## Calculated volume per atom, density, effective hole mass and band gap of crystals of four elements

Here we look at 17 crystals of four elements. For each one, the volume per atom, density, effective hole mass and band gap were calculated with PBEsol, using VASP.

```
crystal,structure,volume per atom (Å³),density (g/cm³),hole mass (mₑ),band gap (eV)
Al3GaSb3As,Cm,27.505,4.5,0.127,0.377
SrHf2PbSe6,Amm2,26.224,7.1,0.256,0.441
Cd5HgSeS5,Cm,25.482,5.4,0.243,0.614
Sr2HfSnS6,P-3m1,23.699,4.7,0.591,0.532
MgAg2SnS4,I-4,23.194,4.4,0.360,0.692
LaLuMgS4,I4mm,21.464,5.2,0.734,1.596
Ba2SiGeN4,I-4,14.841,6.0,1.039,2.377
LaScCdO4,I4mm,14.195,6.0,1.136,0.891
La3Y3Ta2O14,Pm,13.753,7.0,1.883,3.487
Y2TaNbO8,Immm,13.108,6.1,2.270,2.349
Sr2ZrTiO6,P4/m,12.834,5.3,1.233,2.331
ThHfSi2O8,I-4m2,12.018,6.8,1.210,4.687
YSc3Al2N6,Pm,11.349,4.4,0.458,0.872
Al2AgAuO4,P-6m2,11.013,8.0,0.434,0.532
LaAlGa2O6,R3,10.793,6.2,1.924,3.012
Sc4AlGaN6,C2/m,10.500,4.8,0.427,0.602
CdGeH2O4,Pm,8.928,5.8,1.512,1.351
```

The band gap and the effective hole mass tend to rise together in this table, although not without exception. Compare Ba2SiGeN4 with CdGeH2O4. Although Ba2SiGeN4 has the larger band gap of the two (2.377 eV and 1.351 eV), its effective hole mass of 1.039 mₑ is smaller than the 1.512 mₑ of CdGeH2O4. Two crystals can share nearly the same band gap and still differ in effective hole mass: Y2TaNbO8 has 2.349 eV and 2.270 mₑ, while Sr2ZrTiO6 has 2.331 eV and 1.233 mₑ. The largest band gap in this table is that of ThHfSi2O8, 4.687 eV, while the smallest is that of Al3GaSb3As, 0.377 eV. Among the crystals in the table, 8 contain oxygen. Their mean band gap is 2.330 eV, whereas the mean for the others is 0.900 eV.